# Aluminium vacancies in crystals that contain carbon: outward shift of the neighbours and maximum shift of a host atom

The table lists 11 aluminium vacancies in crystals that contain carbon with their outward shift of the neighbours and maximum shift of a host atom. We calculate all values with PET-OMat-S in UPET.

| crystal | crystal structure | defect | mean outward shift of neighbours (Å) | max. shift of a host atom (Å) |
|---|---|---|---|---|
| ZrHfAl4C5 | R3m | Al vacancy (site 2 of 4), cell of 32 atoms | 0.06 | 0.1 |
| ThAl4C4 | I4/m | Al vacancy, cell of 26 atoms | 0.12 | 0.3 |
| Al6C3N2 | R-3m | Al vacancy (next to 1 C and 3 N), cell of 32 atoms | 0.16 | 0.7 |
| Ti4Al2CN | P-3m1 | Al vacancy, cell of 31 atoms | 0.00 | 0.0 |
| Ti2AlC | P6_3/mmc | Al vacancy, cell of 31 atoms | 0.00 | 0.0 |
| MgAl2C2 | P-3m1 | Al vacancy, cell of 29 atoms | 0.13 | 0.2 |
| Zr5Al2C3 | R-3m | Al vacancy, cell of 29 atoms | -0.01 | 0.0 |
| Al3InC3 | P-6m2 | Al vacancy (4-fold site), cell of 27 atoms | 0.86 | 1.1 |
| ScAl3C3 | P6_3/mmc | Al vacancy (4-fold site), cell of 41 atoms | 0.10 | 0.4 |
| ScAlTeC | R3m | Al vacancy, cell of 27 atoms | 0.53 | 0.5 |
| TiNbAlC | P-3m1 | Al vacancy, cell of 31 atoms | -0.01 | 0.1 |

The 3 crystals that contain titanium have a mean outward shift of the neighbours of 0.00 Å. The others have a mean of 0.24 Å. The outward shift of the neighbours and the maximum shift of a host atom tend to rise together. A larger outward shift of the neighbours usually goes with a larger maximum shift of a host atom. An exception is the Al vacancy in Ti4Al2CN against the Al vacancy in TiNbAlC. Its outward shift of the neighbours is larger (0.00 Å against -0.01 Å), yet its maximum shift of a host atom is smaller (0.0 Å against 0.1 Å).